17 crystals with the half-Heusler structure were calculated with PBEsol in VASP 6.6.1. The table gives their formation energy and linear thermal expansion coefficient at 300 K.

| crystal | formation energy (eV/atom) | linear thermal expansion at 300 K (×10⁻⁶/K) |
|---|---|---|
| CdAgSb | 0.0066 | 17.02 |
| NbFeBi | -0.0209 | 7.64 |
| InNiBi | -0.0573 | 16.00 |
| InNiSb | -0.1904 | 14.48 |
| LiAlSi | -0.2145 | 11.58 |
| VRuSi | -0.2520 | 6.47 |
| LiCdBi | -0.2594 | 16.07 |
| VFeSb | -0.2725 | 7.38 |
| LuZnSn | -0.3443 | 19.57 |
| AlGaAu | -0.3514 | 11.95 |
| HfPdPb | -0.4754 | 8.50 |
| LiZnAs | -0.5020 | 16.47 |
| CaMgGe | -0.5125 | 15.18 |
| ScAuSi | -0.7262 | 9.10 |
| YAuPb | -0.7375 | 11.40 |
| TiNiSi | -0.8193 | 7.12 |
| ScNiSb | -0.9485 | 9.76 |

The formation energy ranges from -0.9485 eV/atom for ScNiSb to 0.0066 eV/atom for CdAgSb. Knowing the formation energy of an entry says little about its linear thermal expansion coefficient at 300 K in this table. For the remaining entries the mean formation energy is -0.4528 eV/atom, against -0.1125 eV/atom for the 3 that contain bismuth.